Electron affinity, minimum direct gap and surface energy for a set of films with (10-10) faces that contain selenium

For 9 films with (10-10) faces that contain selenium, the following table gives the electron affinity, minimum direct gap and surface energy as calculated with PBEsol in GPAW.

```
crystal,crystal structure,film,electron affinity (eV),minimum direct gap (eV),surface energy (J/m²)
Mg6Te5Se(10-10),P-3m1,7.1 Å,3.28,0.950,0.7
Cd3Se2S(10-10),P-3m1,6.8 Å,3.88,0.474,0.6
CdPb2SeS2(10-10),P-3m1,3.6 Å,4.06,0.818,0.5
ZnSe(10-10),wurtzite,13.8 Å,4.06,1.595,0.4
Pb6SeS5(10-10),P-3m1,10.9 Å,4.13,0.710,0.5
SnPb2Te2Se(10-10),P-3m1,7.7 Å,4.27,0.675,0.4
Sn3Se2S(10-10),P-3m1,7.2 Å,4.36,0.749,0.3
Sn3Te2Se(10-10),P-3m1,7.6 Å,4.46,0.550,0.4
HgSe(10-10),wurtzite,11.3 Å,4.97,0.311,0.2
```

The electron affinity is largest for HgSe(10-10), at 4.97 eV, and smallest for Mg6Te5Se(10-10), at 3.28 eV. Where the electron affinity is larger, the surface energy is mostly lower. Pb6SeS5(10-10) and ZnSe(10-10) go against this tendency: Pb6SeS5(10-10) has the larger electron affinity (4.13 eV against 4.06 eV), yet its surface energy is higher (0.5 J/m² against 0.4 J/m²).